### The maximum zone-centre phonon frequency without LO shift, effective hole mass and volume per atom of crystals of space group P3m1

The following table summarises calculated maximum zone-centre phonon frequency without LO shift, effective hole mass and volume per atom for 13 crystals of space group P3m1, obtained with PBEsol in VASP 6.6.1.

```
crystal    max. phonon at Γ, no LO shift (cm⁻¹)  hole mass (mₑ)  volume per atom (Å³)
BaAlGeH                                    1247             0.6                  20.7
SrAlGeH                                    1209             0.7                  18.8
Al2BAs2P                                    630             0.2                  19.0
Be5CdSe6                                    563             0.5                  18.6
LiGaS2                                      472             0.9                  19.7
Mg3Te2S                                     354             0.4                  29.4
MgZn2TeS2                                   340             0.3                  23.2
CaZnHgS3                                    335             0.5                  24.7
CuSbS2                                      323             0.4                  20.0
Mg4Te3Se                                    301             0.5                  31.5
CdPbSeS                                     271             0.7                  31.3
MgMnTe2                                     247             0.3                  32.0
CaZnHgTe3                                   218             0.3                  34.6
```

The volume per atom and the maximum zone-centre phonon frequency without LO shift broadly move in opposite directions. Where the volume per atom is larger, the maximum zone-centre phonon frequency without LO shift is usually lower. Comparing BaAlGeH with Be5CdSe6 shows a departure from the tendency: BaAlGeH has the larger volume per atom (20.7 Å³ versus 18.6 Å³) but the higher maximum zone-centre phonon frequency without LO shift (1247 cm⁻¹ versus 563 cm⁻¹). The 3 crystals that contain aluminium have a mean maximum zone-centre phonon frequency without LO shift of 1029 cm⁻¹, while the mean for the remaining crystals is 342 cm⁻¹. Of the crystals listed, BaAlGeH has the highest maximum zone-centre phonon frequency without LO shift (1247 cm⁻¹), while the lowest maximum zone-centre phonon frequency without LO shift belongs to CaZnHgTe3 (218 cm⁻¹). SrAlGeH and Al2BAs2P have almost the same volume per atom, 18.8 Å³ and 19.0 Å³, yet their values of the maximum zone-centre phonon frequency without LO shift differ clearly, at 1209 cm⁻¹ and 630 cm⁻¹.

Calculations of this kind do not show whether all of these crystals can actually be made, and some of them exist only on paper.